### Computed longitudinal speed of sound, Debye temperature, Young's modulus and formation energy for crystals of three elements

This table gives calculated values, not measured ones: the longitudinal speed of sound, Debye temperature, Young's modulus and formation energy of 7 crystals of three elements, obtained with PBE in VASP 6.6.1.

| crystal | structure | longitudinal speed of sound (km/s) | elastic Debye temperature (K) | Young's modulus (GPa) | formation energy (eV/atom) |
|---|---|---|---|---|---|
| AlB3P4 | P-43m | 9.9 | 834.9 | 243 | -0.22 |
| ZrHfGe2 | P4/mmm | 4.6 | 290.9 | 127 | -0.67 |
| Ge4TeS3 | Pm-3m | 4.9 | 355.4 | 106 | -0.08 |
| KYC4 | C2/m | 5.0 | 331.0 | 48 | 0.10 |
| MgZnO2 | P-4m2 | 6.6 | 472.4 | 118 | -2.04 |
| Al2CuAg | Pmm2 | 4.9 | 321.6 | 93 | -0.07 |
| Al3InSb4 | P-43m | 4.3 | 253.4 | 66 | -0.15 |

Of all entries, KYC4 reaches the highest formation energy (0.10 eV/atom), while MgZnO2 shows the lowest (-2.04 eV/atom). Where the Young's modulus is higher, the formation energy is mostly lower. AlB3P4 departs from this tendency: its Young's modulus is higher than that of MgZnO2 (243 GPa against 118 GPa), yet its formation energy is higher (-0.22 eV/atom against -2.04 eV/atom).